Calculated density and mean nearest-neighbour distance of crystals of space group P3m1

Here we look at 17 crystals of space group P3m1. Their density and mean nearest-neighbour distance, as listed below, are results of calculations with r2SCAN, performed in VASP. The mean atomic mass given in the table is not a result of the calculations. It follows directly from the chemical formula.

\begin{tabular}{lrrr}
\hline
crystal & mean atomic mass (u) & density (g/cm³) & mean nearest-neighbour distance (Å) \\
\hline
ZnAg2SiH8 & 26.4 & 3.10 & 1.60 \\
MgZn2O3 & 33.8 & 4.75 & 1.97 \\
ZrWMo4N6 & 61.9 & 9.92 & 2.18 \\
HfW2Mo3C6 & 75.5 & 11.66 & 2.20 \\
Ti3Al2W3C4 & 66.4 & 8.92 & 2.22 \\
Ti3VAl2C2 & 34.1 & 4.25 & 2.26 \\
CoNi2Pt3Si3 & 94.0 & 11.07 & 2.31 \\
NaCu4SeS3 & 50.3 & 4.82 & 2.33 \\
Zn2CdSeS2 & 64.4 & 4.77 & 2.40 \\
Si5GeSn2 & 56.3 & 3.92 & 2.45 \\
InAgS2 & 71.7 & 4.79 & 2.46 \\
Si4Ge3Sn5 & 77.0 & 4.82 & 2.52 \\
MgCdAsCl & 61.8 & 3.66 & 2.54 \\
MgZn2Te3 & 89.6 & 4.93 & 2.67 \\
In2NiAgAu & 118.6 & 10.35 & 2.68 \\
Cu3Au3Sn5Bi & 132.0 & 10.30 & 2.70 \\
ZnCd2HgTe4 & 125.1 & 6.18 & 2.77 \\
\hline
\end{tabular}

Of the crystals in the table, ZnCd2HgTe4 has the largest mean nearest-neighbour distance, 2.77 Å, and ZnAg2SiH8 has the smallest, 1.60 Å. In most cases, a crystal whose mean atomic mass is higher also has a mean nearest-neighbour distance that is larger. Not every crystal fits this picture. For HfW2Mo3C6 the mean atomic mass is 75.5 u, which is higher than the 56.3 u of Si5GeSn2, but for Si5GeSn2 the mean nearest-neighbour distance is 2.45 Å, and that of HfW2Mo3C6, 2.20 Å, is smaller. The same kind of deviation appears for CoNi2Pt3Si3 and MgCdAsCl. The mean atomic mass is higher for CoNi2Pt3Si3 (94.0 u) than for MgCdAsCl (61.8 u), and yet CoNi2Pt3Si3 has the smaller mean nearest-neighbour distance, 2.31 Å compared with 2.54 Å.